**Table of volume per atom, maximum zone-centre phonon frequency without LO shift and band gap for crystals of two elements**

Here are 9 crystals of two elements with their volume per atom, maximum zone-centre phonon frequency without LO shift and band gap, calculated with BLYP+D3(BJ) using SIESTA. As for the mean atomic mass, that is taken from the formula rather than calculated.

| crystal | structure | mean atomic mass (u) | volume per atom (Å³) | max. phonon at Γ, no LO shift (cm⁻¹) | band gap (eV) |
|---|---|---|---|---|---|
| LiN3 | R-3m | 12 | 10.8 | 2108.9 | 3.24 |
| KN3 | R-3m | 20 | 19.9 | 2022.5 | 4.16 |
| MgCl2 | R-3m | 32 | 21.7 | 361.4 | 5.56 |
| ZnO | wurtzite | 41 | 12.1 | 554.9 | 1.08 |
| CdO | wurtzite | 64 | 16.9 | 447.7 | 0.00 |
| Ba2Si | antifluorite | 101 | 41.8 | 182.5 | 0.35 |
| HgS | zinc blende | 116 | 25.8 | 203.8 | 0.00 |
| HgSe | zinc blende | 140 | 29.0 | 147.1 | 0.00 |
| HgTe | zinc blende | 164 | 34.3 | 139.1 | 0.00 |

LiN3 has the highest maximum zone-centre phonon frequency without LO shift in the table, at 2108.9 cm⁻¹, and HgTe the lowest, at 139.1 cm⁻¹. There is a tendency for a higher mean atomic mass to come with a lower maximum zone-centre phonon frequency without LO shift.

Compare ZnO with MgCl2. The mean atomic mass of ZnO is higher (41 u against 32 u), and still its maximum zone-centre phonon frequency without LO shift of 554.9 cm⁻¹ is higher than that of MgCl2, which is 361.4 cm⁻¹. Down the group, the maximum zone-centre phonon frequency without LO shift decreases step by step: HgS 203.8 cm⁻¹, HgSe 147.1 cm⁻¹, HgTe 139.1 cm⁻¹.